Listed here are 8 crystals with the spinel structure together with their mean nearest-neighbour distances, which were computed with PET-OMat-S using UPET 0.3.1. Unlike the other columns, the mean atomic mass is derived from the formula rather than calculated.

```
crystal   mean atomic mass (u)  mean nearest-neighbour distance (Å)
Na2MoO4                     29                                1.967
Zn2SiO4                     32                                1.806
TiFe2O4                     32                                1.944
CaCr2S4                     39                                2.477
V2CuS4                      42                                2.289
MgIn2S4                     55                                2.537
Lu2MgS4                     72                                2.549
Lu2MgSe4                    99                                2.669
```

Among the entries, Lu2MgSe4 has the largest mean nearest-neighbour distance at 2.669 Å, while Zn2SiO4 has the smallest, at 1.806 Å. The mean atomic mass and the mean nearest-neighbour distance tend to rise together: where the mean atomic mass is higher, the mean nearest-neighbour distance is mostly larger too. Zn2SiO4 and Na2MoO4 go against this: Zn2SiO4 has the higher mean atomic mass of the two (32 u against 29 u), yet its mean nearest-neighbour distance is smaller (1.806 Å against 1.967 Å).